Below are volume per atom and formation energy for 11 crystals that contain selenium. The values come from SevenNet-0 calculations run in SevenNet 0.13.0. The formula alone gives the mean atomic mass. It is not an output of the calculations.

```
crystal             volume per atom (Å³)  mean atomic mass (u)  formation energy (eV/atom)
Ge6SeS5 (C2/m)                     20.94                  56.3                      -0.154
CaMg3Se4 (Pm-3m)                   22.47                  53.6                      -1.385
Zn2CdSeS2 (Imm2)                   23.20                  64.4                      -0.716
TaInSe2 (P-6m2)                    24.25                 113.4                      -0.661
Mg2SeS (R3m)                       25.02                  39.9                      -1.326
BiAsSe (Pnma)                      26.80                 121.0                      -0.162
In2SeS (Pmn2_1)                    26.91                  85.2                      -0.495
Cs2Ni3Se4 (Fmmm)                   27.86                  84.2                      -0.660
SnPb2Se3 (P-3m1)                   29.33                 128.3                      -0.528
MgSnPb3Te2Se3 (Cm)                 30.03                 125.7                      -0.580
Zn2Hg2Te3Se (Pmm2)                 31.51                 124.2                      -0.353
```

Of all entries, Zn2Hg2Te3Se shows the largest volume per atom (31.51 Å³) and Ge6SeS5 the smallest (20.94 Å³). As a rule, where the volume per atom is larger, the mean atomic mass is higher too. Mg2SeS and Ge6SeS5 go against this. Mg2SeS has the larger volume per atom (25.02 Å³ against 20.94 Å³), yet its mean atomic mass is lower: 39.9 u against 56.3 u. Also against the tendency: Cs2Ni3Se4 has a larger volume per atom than TaInSe2 (27.86 Å³ and 24.25 Å³), while its mean atomic mass is lower (84.2 u and 113.4 u). Split the table into the 4 crystals that contain sulfur and the rest. The mean volume per atom is 24.02 Å³ in the first group and 27.46 Å³ in the second.